The values in the table are computed ones: the volume per atom and estimated Vickers hardness of 13 crystals that contain antimony, from PET-OMAD-S+D3(BJ) runs in UPET 0.3.1. The mean atomic mass is included for reference and is simply worked out from the formula of each crystal.

```
crystal	structure	volume per atom (Å³)	estimated Vickers hardness (GPa)	mean atomic mass (u)
Al2In5SbAs6	Imm2	26.56	3.8	85.7
Al6SbAsP4	Cm	21.48	5.8	40.2
AlIn2Sb3	C222_1	31.47	3.3	103.7
AlIn2SbAs2	Imm2	27.49	3.8	88.0
In3SbAsP	Imm2	28.30	3.3	95.4
Al2GaInSb4	P1	29.23	3.9	90.7
InSb	zinc blende	33.34	3.1	118.3
Al2SbAs	P-4m2	25.10	4.9	62.7
AlB2Sb3	C222_1	20.60	7.3	69.0
Al2In2SbAs2P	P1	25.20	4.3	73.3
AlGa3In2Sb2As4	C2	25.58	3.9	84.1
Al2In4B2Sb3As5	C2	23.92	4.5	79.7
GaB2Sb2As	Imm2	18.66	8.7	68.3
```

- Among these crystals, InSb has the lowest estimated Vickers hardness, 3.1 GPa, while GaB2Sb2As has the highest estimated Vickers hardness, 8.7 GPa.
- Crystals with a larger volume per atom tend to have a lower estimated Vickers hardness, though this is not a strict rule.
- An example that breaks the trend is Al2GaInSb4, which has a larger volume per atom than Al2In5SbAs6 (29.23 Å³ and 26.56 Å³) but an estimated Vickers hardness that is higher (3.9 GPa and 3.8 GPa).
- If we split the table into the 9 crystals that contain indium and the rest, the mean estimated Vickers hardness comes out at 3.8 GPa and 6.7 GPa respectively.